Please find below the volume per atom and minimum direct gap of 18 crystals of 5 elements, which I calculated with PBEsol in CP2K 2026.2.

```
crystal              volume per atom (Å³)  minimum direct gap (eV)
BaNa2MgP2O8 (P-3m1)                  12.5                    4.781
KLaZrTiO6 (I-4)                      12.8                    2.561
KBaHfNbO6 (F-43m)                    13.6                    2.293
KBaZrNbO6 (F-43m)                    13.9                    2.171
KCaCO3F (P-6m2)                      14.3                    4.395
Ba3SrTaNbO9 (P3m1)                   15.6                    3.103
RbPTeH2O3 (Cm)                       17.6                    2.707
Sc2AlGaS5O (Cm)                      18.3                    0.648
Hf2PdPtSiGe (Pmm2)                   18.6                    0.974
Zr2PdPtSiGe (Pmm2)                   18.9                    1.018
AlGaCu2Se2S2 (C2)                    20.0                    0.631
Li2ZnSiSe2S2 (C2)                    20.6                    2.194
ZnAu2SiSe2S2 (C2)                    21.8                    0.683
Al2GaInAs3P (Amm2)                   24.0                    0.312
AlGaCu2Te2Se2 (C2)                   24.6                    0.189
Cs2K3LiTeO2 (P-4m2)                  32.3                    0.550
Cs2K3CuTeO2 (P-4m2)                  32.4                    0.864
Cs2K3AgTeO2 (P-4m2)                  33.7                    1.156
```

Of the crystals in the table, Cs2K3AgTeO2 has the largest volume per atom, at 33.7 Å³, and BaNa2MgP2O8 has the smallest volume per atom, at 12.5 Å³. Crystals with a larger volume per atom tend, on the whole, to have a smaller minimum direct gap. An exception can be seen in Cs2K3AgTeO2, whose volume per atom (33.7 Å³) is larger than that of AlGaCu2Se2S2 (20.0 Å³), while its minimum direct gap (1.156 eV) is larger than that of AlGaCu2Se2S2 (0.631 eV). The tendency does not hold for Li2ZnSiSe2S2 and Sc2AlGaS5O either. Of these two, Li2ZnSiSe2S2 has the larger volume per atom (20.6 Å³ versus 18.3 Å³), and yet its minimum direct gap of 2.194 eV is larger than that of Sc2AlGaS5O, which is 0.648 eV. The mean volume per atom is 32.8 Å³ for the 3 crystals that contain caesium, against 17.8 Å³ for the rest.